For 19 crystals of space group Fm-3m, longitudinal speed of sound, shear modulus, density and band gap were calculated with PBEsol in GPAW and are tabulated below.

| crystal | longitudinal speed of sound (km/s) | shear modulus (GPa) | density (g/cm³) | band gap (eV) |
|---|---|---|---|---|
| Cs2ReCl6 | 2.3 | 6.8 | 4.2 | 0.9 |
| Cs2TeCl6 | 2.4 | 6.4 | 3.6 | 2.6 |
| In2SnF6 | 2.4 | 5.9 | 4.9 | 3.1 |
| Cs2NiF6 | 2.6 | 6.8 | 4.2 | 1.7 |
| Rb2SnCl6 | 2.7 | 7.3 | 3.3 | 2.4 |
| Rb2MnF6 | 2.9 | 9.6 | 3.7 | 2.6 |
| Cs2NaYCl6 | 3.4 | 11.7 | 3.3 | 5.0 |
| CsGaCl3 | 3.4 | 12.9 | 3.7 | 1.2 |
| HfTiBr6 | 3.9 | 21.0 | 4.2 | 0.0 |
| Sr6BiSbN2 | 4.4 | 40.5 | 5.3 | 0.2 |
| K2CuAsCl6 | 4.5 | 15.0 | 3.0 | 0.4 |
| HfTiCl6 | 5.0 | 25.4 | 3.2 | 0.0 |
| Mg6SiTe2C | 5.4 | 34.0 | 3.5 | 0.7 |
| K2NaAlF6 | 5.5 | 29.9 | 3.0 | 7.0 |
| MnNi6Sn | 5.8 | 87.3 | 9.4 | 0.0 |
| CaMnF6 | 6.1 | 25.3 | 2.6 | 2.4 |
| Sr2LuFeO6 | 6.2 | 75.7 | 6.6 | 0.2 |
| NbMo3 | 6.4 | 113.5 | 10.0 | 0.0 |
| KYSn2O6 | 7.0 | 91.8 | 5.9 | 1.7 |

A higher shear modulus mostly goes with a higher longitudinal speed of sound. An exception: Sr6BiSbN2 has the higher shear modulus (40.5 GPa against 25.3 GPa for CaMnF6) but a lower longitudinal speed of sound (4.4 km/s against 6.1 km/s). The shear modulus spans from 5.9 GPa for In2SnF6 to 113.5 GPa for NbMo3. Mean shear modulus: 12.2 GPa for the 7 crystals that contain chlorine, 45.1 GPa for the others.

With PBEsol, calculated band gaps are usually smaller than measured.